Band gaps for a set of crystals that contain indium

The band gaps listed here for 18 crystals that contain indium are calculated values. We obtained them with r2SCANh in VASP 6.6.1. The crystal structures were relaxed beforehand with a different method, PBEsol. The mean atomic mass is included for reference. It follows from the formula and involves no calculation of the crystal.

```
crystal        structure  mean atomic mass (u)  band gap (eV)
Sc2Al4GaInO12         P1                  28.7          5.245
ScInSi2O7             C2                  29.8          5.217
Sc3Al2InN6          P31m                  32.3          3.303
Zn2Al3InO8          R-3m                  32.5          4.344
Sc2Al2GaInN6          Cm                  34.4          3.445
InAlN2              P3m1                  42.5          2.049
InGaZnO4             R3m                  44.8          2.621
Sc2AlIn3N6          P31m                  45.4          2.511
TaVIn2O8            Amm2                  49.1          4.596
InCuO2          P6_3/mmc                  52.6          1.447
Ga2InP3               R3                  57.9          1.934
La4InCuO8           C2/m                  61.6          1.234
Al3InSb3As           R3m                  79.5          1.351
Al2In2Sb3As         Cmm2                  90.5          1.055
InAs            wurtzite                  94.9          0.656
In4SbAs3           I-42m                 100.7          0.493
GaIn4Sb3As2         Imm2                 104.4          0.422
In4Sb3As           P-43m                 112.4          0.444
```

Sc2Al4GaInO12 has the largest band gap in the table, at 5.245 eV. The smallest band gap belongs to GaIn4Sb3As2, at 0.422 eV. Across the table, a higher mean atomic mass tends to go with a smaller band gap. Compare TaVIn2O8 with Sc3Al2InN6. Although TaVIn2O8 has the higher mean atomic mass (49.1 u, against 32.3 u), its band gap of 4.596 eV is larger than the 3.303 eV of Sc3Al2InN6. Averaging the band gap over the 6 crystals that contain arsenic gives 0.737 eV. The same average over the other crystals gives 3.162 eV.